For 6 crystals of space group Fm-3m, the minimum direct gaps were calculated with revPBE, using Quantum ESPRESSO. The results are gathered in the table below. The crystal structures were relaxed beforehand with PBE, a different method from the one used for these values. The mean atomic mass follows from the formula alone, so it is not among the calculated results.

```
crystal,minimum direct gap (eV),mean atomic mass (u)
TaPb2BiO6,1.1,90
Na2NiF6,1.4,24
K2NiF6,1.5,28
Cs2NiF6,1.6,49
ScTaPb2O6,2.7,74
Ba2TiSnO6,2.7,54
```

Among the crystals, 3 contain oxygen. Their mean minimum direct gap is 2.2 eV, against 1.5 eV for the other crystals. Knowing the minimum direct gap of a crystal here tells us little about its mean atomic mass.